The table lists the defect formation energy and maximum shift of a host atom of 11 point defects in crystals that contain oxygen, calculated with SevenNet-0 in SevenNet 0.13.0.

```
crystal    crystal structure                                                                 defect  defect formation energy (eV)  max. shift of a host atom (Å)
Zr3GeO8                I-42m                              O vacancy (3-fold site), cell of 23 atoms                          6.02                           0.22
TiSiO4                    P2                              O vacancy (site 4 of 6), cell of 35 atoms                          5.53                           0.42
AlInCu2O4               R-3m                                           In vacancy, cell of 31 atoms                          4.84                           0.23
TiO                     C2/m                             Ti vacancy (site 2 of 3), cell of 29 atoms                         -4.17                           0.15
Ba2HfO4               I4/mmm                                      Ba interstitial, cell of 36 atoms                          3.71                           0.56
TaNbO5                Pmc2_1                                    Nb-on-Ta antisite, cell of 28 atoms                          1.03                           0.03
MgZnO2                Pmc2_1                                      Mg interstitial, cell of 33 atoms                          1.78                           1.12
ZnCuO2                  P3m1                    O vacancy (next to 1 Cu and 3 Zn), cell of 35 atoms                          2.72                           0.39
GdOF                    R-3m                                      Gd interstitial, cell of 25 atoms                          6.00                           0.19
ZnCdO2                    Cm  Zn vacancy, +3% biaxial strain in the (10-10) plane, cell of 35 atoms                          4.65                           0.55
K2TaNbO6              P4/mmm                             O vacancy (next to 2 Ta), cell of 29 atoms                          5.05                           0.18
```

Values of the defect formation energy lie between -4.17 eV, for the Ti vacancy in TiO, and 6.02 eV, for the O vacancy in Zr3GeO8. In this table, the maximum shift of a host atom and the defect formation energy vary largely independently of each other. The defects carry no charge, and their energies assume exchange of atoms with the pure elements.